Table of density of states near the Fermi level and volume per atom for crystals of space group Pmm2

The following table holds the density of states near the Fermi level and volume per atom of 9 crystals of space group Pmm2. The values come from calculations in VASP with r2SCAN. The mean atomic mass is taken from the formula, not calculated.

| crystal | DOS within 0.2 eV of the Fermi level (states/eV per atom) | volume per atom (Å³) | mean atomic mass (u) |
|---|---|---|---|
| Co6NiRh | 0.802 | 11.14 | 64 |
| TaNbWMoN4 | 0.383 | 10.50 | 76 |
| Ta2NbMoP4 | 0.306 | 15.48 | 84 |
| Cu5PdSn2 | 0.294 | 14.40 | 83 |
| Zr2HfVN4 | 0.273 | 11.39 | 58 |
| TlMo2BiO6 | 0.256 | 13.17 | 70 |
| ZnSnBiP | 0.145 | 28.16 | 106 |
| Ba2ZnGeO5 | 0.099 | 15.60 | 55 |
| Ga4BiAs3 | 0.007 | 24.83 | 89 |

Across the table, the density of states near the Fermi level mostly decreases as the volume per atom increases. Ta2NbMoP4 and Zr2HfVN4 depart from this tendency. The volume per atom of Ta2NbMoP4 is larger (15.48 Å³ against 11.39 Å³), but its density of states near the Fermi level is higher (0.306 states/eV per atom against 0.273 states/eV per atom). Averaged over the 3 crystals that contain bismuth, the density of states near the Fermi level is 0.136 states/eV per atom. For the remaining crystals it is 0.359 states/eV per atom. The density of states near the Fermi level is highest for Co6NiRh, at 0.802 states/eV per atom, and lowest for Ga4BiAs3, at 0.007 states/eV per atom.